Exercise: maximum gap near the Fermi level, change in volume per atom and distance to the site's neighbours of point defects in crystals that contain nitrogen

Each row of the table is one of 13 point defects in crystals that contain nitrogen. The columns give maximum gap near the Fermi level, change in volume per atom and distance to the site's neighbours, calculated with r2SCAN and the program VASP 6.6.1.

```
crystal,crystal structure,defect,max. gap near the Fermi level (eV),change in volume (%),mean distance to neighbours (Å)
As2PN5,Cm,12.5% Ge,2.342,0.51,1.8169
B6P5N,Cm,"Si-doped, cell of 48 atoms",1.327,1.85,1.8336
Si3Ge3N8,R-3m,"C-doped, cell of 28 atoms",1.238,1.08,1.9509
YSc4N5,Immm,12.5% Ti,0.276,-2.24,2.1836
GaIn3N4,Pm,"Cd-doped, cell of 32 atoms",0.350,2.13,2.2663
MgGeN2,R-3m,"Ag-doped, cell of 28 atoms",1.825,2.73,2.2832
InAlN2,Cm,"P-doped, cell of 36 atoms",1.126,3.32,2.3389
Sc3AlN4,R-3m,8.33% Cd,1.060,1.06,2.3402
LaTiNO2,I2_12_12_1,12.5% Cl,1.640,6.58,2.3430
Y3Sc4N7,C2/m,12.5% Ca,0.641,1.86,2.4409
KCSN,Pbcm,12.5% Ca,3.957,-3.50,2.5144
SrMg2N2,P4mm,"Si-doped, cell of 40 atoms",0.480,3.64,2.7170
LuYN2,P-3m1,16.7% S,0.583,6.63,2.7474
```

Now we compare the maximum gap near the Fermi level with the change in volume per atom. In this table, no clear relation between them can be seen. The mean maximum gap near the Fermi level depends on the group. It is 0.500 eV for the 3 crystals that contain yttrium. It is 1.534 eV for those that do not. The largest maximum gap near the Fermi level in the table belongs to KCSN with 12.5% Ca, at 3.957 eV. The smallest belongs to YSc4N5 with 12.5% Ti, at 0.276 eV.